# Calculated lattice parameters a of crystals with the antifluorite structure

For 17 crystals with the antifluorite structure I computed lattice parameters a at the PBE level in VASP 6.6.1. The table gives the values. I derived the mean atomic mass from each formula. It is not a calculated result.

| crystal | a (Å) | mean atomic mass (u) |
|---|---|---|
| Sr2V | 8.046 | 75.4 |
| Ba2Be | 7.945 | 94.6 |
| K2Os | 7.935 | 89.5 |
| Ba2S | 7.614 | 102.2 |
| Ga2Cl | 7.078 | 58.3 |
| La2S | 6.984 | 103.3 |
| Li2Sc | 6.647 | 19.6 |
| Ag2Sn | 6.551 | 111.5 |
| La2O | 6.375 | 97.9 |
| Sn2C | 6.342 | 83.1 |
| Ag2Pd | 6.249 | 107.4 |
| Ru2Sb | 6.065 | 108.0 |
| Re2Br | 5.909 | 150.8 |
| Nb2B | 5.633 | 65.5 |
| Mg2C | 5.455 | 20.2 |
| Li2F | 5.358 | 11.0 |
| Ru2C | 5.198 | 71.4 |

- I see no clear relation between the lattice parameter a and the mean atomic mass in this table.
- The mean lattice parameter a is 5.665 Å for the 3 crystals that contain carbon and 6.742 Å for those that do not.
- The lattice parameter a hardly separates Li2Sc from Ag2Sn (6.647 Å against 6.551 Å). The mean atomic mass, however, does: 19.6 u for Li2Sc, 111.5 u for Ag2Sn.